# Computed product of resistivity and mean free path, lattice parameter c and Drude plasma energy for a set of crystals of space group Pmm2

Each of the 10 crystals of space group Pmm2 in this table has its product of resistivity and mean free path, lattice parameter c and Drude plasma energy from an r2SCAN calculation run in the unnamed plane-wave code.

| crystal | resistivity × mean free path (×10⁻¹⁶ Ω m²) | c (Å) | Drude plasma energy (eV) |
|---|---|---|---|
| VWC2 | 7.698 | 4.9649 | 4.905 |
| PtRuW2 | 8.462 | 4.8386 | 5.581 |
| TaWC2 | 8.540 | 5.1475 | 5.061 |
| NbVCN | 9.281 | 4.9982 | 4.199 |
| AlCuRh2 | 9.500 | 4.7030 | 5.590 |
| AgIrWMo | 10.070 | 4.9578 | 4.815 |
| TiWSiC | 11.974 | 6.3241 | 3.772 |
| Mo2SiC | 12.456 | 5.7608 | 4.377 |
| Ta2SiC | 14.239 | 6.4645 | 3.880 |
| W2SiC | 14.856 | 6.1275 | 3.738 |

Sorting the table by Drude plasma energy reveals a broad trend: crystals with a higher Drude plasma energy mostly have a smaller lattice parameter c. One pair that goes against it is TaWC2 and AgIrWMo. Although TaWC2 has the higher Drude plasma energy, 5.061 eV compared with 4.815 eV, its lattice parameter c of 5.1475 Å is larger than the 4.9578 Å of AgIrWMo.

The highest Drude plasma energy in the table belongs to AlCuRh2, at 5.590 eV, and the lowest Drude plasma energy to W2SiC, at 3.738 eV. Splitting the table helps: the 4 entries that contain silicon average 3.942 eV in Drude plasma energy, the remaining ones 5.025 eV.